# Computed effective electron mass, effective hole mass and minimum direct gap for a set of crystals of space group P3m1

Listed below are 6 crystals of space group P3m1 with their effective electron mass, effective hole mass and minimum direct gap, calculated in VASP 6.6.1 at the LAK level. The geometries had been relaxed with rev-vdW-DF2 before the present calculations.

| crystal | electron mass (mₑ) | hole mass (mₑ) | minimum direct gap (eV) |
|---|---|---|---|
| Zr3Hf2Se3S7 | 0.7 | 0.38 | 1.439 |
| B2SeC | 1.0 | 0.34 | 3.961 |
| B2CS | 1.2 | 0.51 | 4.461 |
| GeBi2Sb2Te7 | 0.1 | 0.05 | 0.318 |
| GeSn2Se3S3 | 0.4 | 0.54 | 0.948 |
| HfSn2Se3S3 | 0.5 | 0.32 | 1.691 |

Across the table, the effective electron mass mostly increases with the minimum direct gap. Compared with Zr3Hf2Se3S7, HfSn2Se3S3 has a larger minimum direct gap (1.691 eV against 1.439 eV) but an effective electron mass that is smaller (0.5 mₑ against 0.7 mₑ). This pair runs against the tendency. The minimum direct gap ranges from 0.318 eV for GeBi2Sb2Te7 to 4.461 eV for B2CS.